## Density and volume per atom of crystals of two elements

I calculated the density and volume per atom of 12 crystals of two elements with PET-OMat-S in UPET, and the table below lists the results. Unlike the other columns, the mean atomic mass is not computed but read off the formula.

```
crystal         mean atomic mass (u)  density (g/cm³)  volume per atom (Å³)
Ge2Sn (C2/m)                   87.99             5.24                  27.9
SbAs (R3m)                     98.34             6.16                  26.5
Si3Sn (Fmm2)                   50.74             3.35                  25.1
MnAl4 (Im-3m)                  32.57             3.06                  17.7
AlGa (R-3m)                    48.35             4.58                  17.5
AgRu (R-3m)                   104.47            11.17                  15.5
PdIr (R-3m)                   149.32            16.70                  14.8
SnO2 (Pbca)                    50.24             6.33                  13.2
Fe7Ge4 (P-6m2)                 61.95             7.96                  12.9
NiTc (P4/nmm)                  77.85            10.31                  12.6
Ni2Pt (Immm)                  104.16            13.79                  12.5
Ni2Cu (I4/mmm)                 60.31             9.05                  11.1
```

The volume per atom of Ge2Sn, 27.9 Å³, is the largest volume per atom here, while that of Ni2Cu, 11.1 Å³, is the smallest volume per atom. As a rough rule, a higher density comes with a smaller volume per atom in these crystals. I note PdIr as an exception. Against Ni2Cu, it has the higher density (16.70 g/cm³ against 9.05 g/cm³), while its volume per atom is larger (14.8 Å³ against 11.1 Å³). For PdIr the mean atomic mass is 149.32 u, against 60.31 u for Ni2Cu. This is why PdIr is denser, even with its larger volume per atom. The same kind of break shows up for Ge2Sn and MnAl4. With 5.24 g/cm³, Ge2Sn has a higher density than MnAl4 with 3.06 g/cm³, but Ge2Sn ends up with the larger volume per atom, 27.9 Å³ versus 17.7 Å³. Why is Ge2Sn denser than MnAl4 despite the larger volume per atom? Its mean atomic mass is higher: 87.99 u compared with 32.57 u. That accounts for it. Taking only the 3 crystals that contain nickel, I get a mean volume per atom of 12.1 Å³. The others give 19.0 Å³.